# Poisson's ratio, density and longitudinal speed of sound of crystals of space group Cmmm that contain platinum

This table covers 12 crystals of space group Cmmm that contain platinum. The columns give Poisson's ratio, density and longitudinal speed of sound, calculated with SevenNet-0 in SevenNet.

| crystal | Poisson's ratio | density (g/cm³) | longitudinal speed of sound (km/s) |
|---|---|---|---|
| MnFe2Ni2Pt3 | 0.2480 | 14.0 | 3.1 |
| YbPdPt4 | 0.3501 | 16.0 | 3.7 |
| Fe2CoPt | 0.2253 | 12.1 | 3.8 |
| MnFe7Pt8 | 0.3620 | 14.8 | 3.8 |
| Fe2NiPt | 0.2776 | 12.1 | 4.0 |
| Fe7PdPt8 | 0.3570 | 15.2 | 4.0 |
| Fe2CoNi2Pt3 | 0.3361 | 14.1 | 4.1 |
| Fe7CoPt8 | 0.3579 | 15.1 | 4.2 |
| Ni2PtRu3 | 0.4137 | 12.9 | 4.7 |
| Co3PtSi8 | 0.4674 | 6.0 | 5.2 |
| Mn2Ni9Pt | 0.3585 | 10.0 | 5.2 |
| Al4Co2PtRu | 0.3708 | 8.4 | 5.6 |

- Crystals with a higher Poisson's ratio mostly have a higher longitudinal speed of sound as well.
- MnFe7Pt8 and Fe2CoNi2Pt3 break the trend. The Poisson's ratio is higher for MnFe7Pt8 (0.3620) than for Fe2CoNi2Pt3 (0.3361). The longitudinal speed of sound is lower for MnFe7Pt8 (3.8 km/s) than for Fe2CoNi2Pt3 (4.1 km/s).
- Split the table by whether the crystals contain iron. The 7 that do have a mean longitudinal speed of sound of 3.9 km/s. The others have a mean of 4.9 km/s.
- Al4Co2PtRu has the highest longitudinal speed of sound in the table, 5.6 km/s. The lowest longitudinal speed of sound belongs to MnFe2Ni2Pt3, with 3.1 km/s.
- Compare Fe7CoPt8 and Mn2Ni9Pt. The Poisson's ratio is 0.3579 and 0.3585, nearly equal. The longitudinal speed of sound is 4.2 km/s and 5.2 km/s, clearly different.